Here we give the band gap and effective electron mass of 6 crystals of three elements. The values come from PBEsol calculations in FLEUR MaX-R8.1. Note one point about the mean atomic mass. It is taken from the formula, not calculated.

<table>
<tr><th>crystal</th><th>mean atomic mass (u)</th><th>band gap (eV)</th><th>electron mass (mₑ)</th></tr>
<tr><td>ScGaO3 (R32)</td><td>32.5</td><td>3.85</td><td>0.4</td></tr>
<tr><td>ScInO3 (R3m)</td><td>41.6</td><td>2.24</td><td>0.3</td></tr>
<tr><td>ScInN2 (Pmmm)</td><td>46.9</td><td>1.11</td><td>0.3</td></tr>
<tr><td>Ca3PbO4 (C2/m)</td><td>48.9</td><td>2.57</td><td>1.5</td></tr>
<tr><td>Na4HI3 (Pm-3m)</td><td>59.2</td><td>2.91</td><td>0.4</td></tr>
<tr><td>Ag2ICl (P3m1)</td><td>94.5</td><td>0.81</td><td>0.2</td></tr>
</table>

The band gap is largest for ScGaO3 (3.85 eV) and smallest for Ag2ICl (0.81 eV). The table shows a trend. When the band gap is larger, the effective electron mass is mostly larger too. Among the departures from this tendency is ScGaO3. Its band gap of 3.85 eV exceeds the 2.57 eV of Ca3PbO4, whereas its effective electron mass (0.4 mₑ) is smaller than the 1.5 mₑ found for Ca3PbO4. The band gap averages 2.89 eV over the 3 crystals that contain oxygen. Over the other crystals it averages 1.61 eV. Measured band gaps are usually larger than those from PBEsol.